### Crystals of space group Cm that contain nitrogen: density and volume per atom

I calculated the density and volume per atom of 13 crystals of space group Cm that contain nitrogen with SevenNet-0, using SevenNet 0.13.0, and put the results in the table below. I didn't compute the mean atomic mass. It is simply worked out from the formula.

| crystal | mean atomic mass (u) | density (g/cm³) | volume per atom (Å³) |
|---|---|---|---|
| Al5GaP3N3 | 28.3 | 3.084 | 15.2 |
| Al5InP3N3 | 32.1 | 3.368 | 15.8 |
| YSc3AlN5 | 32.1 | 4.561 | 11.7 |
| AlGa3As3N | 59.4 | 4.887 | 20.2 |
| Al3In2BN6 | 33.8 | 4.899 | 11.5 |
| Sc3Al2InN6 | 32.3 | 4.983 | 10.8 |
| YAl2Ga2InN6 | 40.1 | 5.059 | 13.2 |
| Ga5InN6 | 45.6 | 6.109 | 12.4 |
| Hf2Ti3VN6 | 53.0 | 8.558 | 10.3 |
| Hf2Ti3NbN6 | 56.5 | 8.827 | 10.6 |
| Hf2Ti3MoN6 | 56.7 | 9.027 | 10.4 |
| TaNb5N6 | 60.8 | 9.122 | 11.1 |
| Hf2Ti3TaN6 | 63.8 | 10.026 | 10.6 |

In general, the density goes down as the volume per atom goes up. Where the volume per atom is larger, the density tends to be lower. One case that doesn't fit is TaNb5N6 compared with Hf2Ti3VN6. The volume per atom of TaNb5N6 is 11.1 Å³ and that of Hf2Ti3VN6 is 10.3 Å³, but the density of TaNb5N6 (9.122 g/cm³) is higher than the 8.558 g/cm³ of Hf2Ti3VN6. I would explain the higher density of TaNb5N6 by its heavier atoms. They average 60.8 u, compared with 53.0 u in Hf2Ti3VN6, which outweighs the larger volume per atom. With a volume per atom of 10.8 Å³ for Sc3Al2InN6 and 10.6 Å³ for Hf2Ti3TaN6, the two are close, yet the density comes out at 4.983 g/cm³ and 10.026 g/cm³. I get the largest volume per atom for AlGa3As3N, 20.2 Å³, and the smallest volume per atom for Hf2Ti3VN6, 10.3 Å³. Taking only the 4 crystals that contain gallium, the average volume per atom is 15.2 Å³. The remaining crystals average 11.4 Å³.